Films with (10-10) faces: calculated density of states near the Fermi level and work function

This memo reports the density of states near the Fermi level and work function of 8 films with (10-10) faces. All values were calculated with RPBE using SIESTA 5.4.2. Structural relaxation was carried out in advance with PBE, not with the method used for the values reported here.

| crystal | crystal structure | film | DOS within 0.2 eV of the Fermi level (states/eV per atom) | work function (eV) |
|---|---|---|---|---|
| NbReSi(10-10) | P-62m | 11.9 Å | 0.52 | 4.05 |
| HfTa2O6(10-10) | P-3m1 | 9.4 Å | 0.40 | 3.72 |
| TaNb5N6(10-10) | P-62m | 4.4 Å | 0.83 | 3.23 |
| Co3Mo(10-10) | P6_3/mmc | 13.3 Å | 0.82 | 4.06 |
| Al(10-10) | – | 7 Å, Al at the surface | 0.44 | 3.92 |
| Ru(10-10) | hcp | 9.4 Å | 1.40 | 4.31 |
| HfNi2Sb(10-10) | P6_3/mmc | 7.3 Å | 0.60 | 3.33 |
| Mn3CdTe4(10-10) | P-3m1 | 11.0 Å | 0.56 | 4.59 |

At 4.59 eV, the work function of Mn3CdTe4(10-10) is the largest in this set. That of TaNb5N6(10-10), at 3.23 eV, is the smallest. Within this set of crystals, the density of states near the Fermi level shows no evident dependence on the work function.